## Calculated effective electron mass and minimum direct gap for crystals of four elements

For 6 crystals of four elements, the table gives effective electron mass and minimum direct gap. Everything in it was computed with WC in Elk. Structural relaxation was done separately, with PBEsol, before any of these values were calculated. The mean atomic mass column comes straight from the formula, not from the calculations.

```
crystal,structure,electron mass (mₑ),mean atomic mass (u),minimum direct gap (eV)
HgPbSeS,R3m,0.214,130,0.8
InBSbP,R3m,0.316,70,0.6
AlInAsP,Pmm2,0.099,62,1.0
MgZnTl2H6,Fm-3m,0.244,50,0.8
ScAlInN3,P3m1,0.526,38,2.2
ScAlGaN3,P3m1,0.464,31,2.0
```

The effective electron mass ranges from 0.099 mₑ for AlInAsP up to 0.526 mₑ for ScAlInN3. Crystals with a larger effective electron mass mostly have a lower mean atomic mass, though not in every case. HgPbSeS doesn't fit that tendency. Its effective electron mass is larger than that of AlInAsP (0.214 mₑ against 0.099 mₑ), yet its mean atomic mass is higher (130 u against 62 u). Bear in mind that some of these crystals exist only on paper, and calculations like these don't show which ones can be made.